**Crystals that contain zirconium: effective hole masses**

The effective hole masses given here for 10 crystals that contain zirconium are computed values. They come from rSCAN calculations carried out with VASP 6.6.1. All calculations start from structures that PBEsol had already relaxed. Unlike the other columns, the mean atomic mass is not computed. It is fixed by the composition. Some of these crystals exist only on paper. Calculations of this kind do not show whether all of them can be made.

| crystal | mean atomic mass (u) | hole mass (mₑ) |
|---|---|---|
| ZrHf2Pb3O9 (Amm2) | 80.9 | 0.6 |
| ZrHfSnPb3O9 (Pm) | 76.9 | 0.8 |
| ZrTiPb2S6 (Amm2) | 74.6 | 0.6 |
| ZrHfTiPb3O9 (Pm) | 72.2 | 0.6 |
| ZrTiPb2O6 (P4/mmm) | 64.9 | 0.5 |
| Ba2ZrSnO6 (P4/mmm) | 58.1 | 1.3 |
| Zr2HfO6 (P-3m1) | 50.8 | 0.7 |
| Zr2HfSnO8 (P-1) | 50.6 | 1.8 |
| Zr2HfSiO8 (Pmmm) | 43.1 | 2.5 |
| Zr3TiO8 (Pmm2) | 37.5 | 1.6 |

There is an inverse tendency between mean atomic mass and effective hole mass. Crystals with a higher mean atomic mass mostly show a smaller effective hole mass. The trend does not hold for ZrHfSnPb3O9 and ZrTiPb2O6. ZrHfSnPb3O9 has a higher mean atomic mass than ZrTiPb2O6 (76.9 u and 64.9 u). Its effective hole mass of 0.8 mₑ is still larger than the 0.5 mₑ of ZrTiPb2O6. The effective hole mass of Zr2HfSiO8 is the largest in this set, at 2.5 mₑ. At the other end, ZrTiPb2O6 has an effective hole mass of 0.5 mₑ. Averaged over the 5 crystals that contain lead, the effective hole mass is 0.6 mₑ. Averaged over the rest, it is 1.6 mₑ.